This table contains calculated values of the density and volume per atom for 8 crystals of space group P-6m2. The calculations were made with PBE in the unnamed code. The mean atomic mass column follows directly from the formula, not from the calculations.

<table>
<tr><th>crystal</th><th>mean atomic mass (u)</th><th>density (g/cm³)</th><th>volume per atom (Å³)</th></tr>
<tr><td>TiSiTe3</td><td>92</td><td>5.27</td><td>28.9</td></tr>
<tr><td>MgZn2TeSe2</td><td>73</td><td>4.67</td><td>26.1</td></tr>
<tr><td>Be2TeI</td><td>68</td><td>5.42</td><td>20.9</td></tr>
<tr><td>Ge3P2</td><td>56</td><td>2.33</td><td>39.9</td></tr>
<tr><td>NbCuP2</td><td>55</td><td>5.94</td><td>15.3</td></tr>
<tr><td>MoSi7</td><td>37</td><td>3.76</td><td>16.1</td></tr>
<tr><td>TiO2</td><td>27</td><td>3.06</td><td>14.4</td></tr>
<tr><td>Al2C3</td><td>18</td><td>2.33</td><td>12.8</td></tr>
</table>

Crystals with a larger volume per atom tend to have a higher mean atomic mass as well. This does not hold for Ge3P2 and MgZn2TeSe2. The volume per atom of Ge3P2 is larger, 39.9 Å³ against 26.1 Å³, while its mean atomic mass is lower, 56 u against 73 u. Among the crystals listed, the volume per atom is largest for Ge3P2 at 39.9 Å³ and smallest for Al2C3 at 12.8 Å³.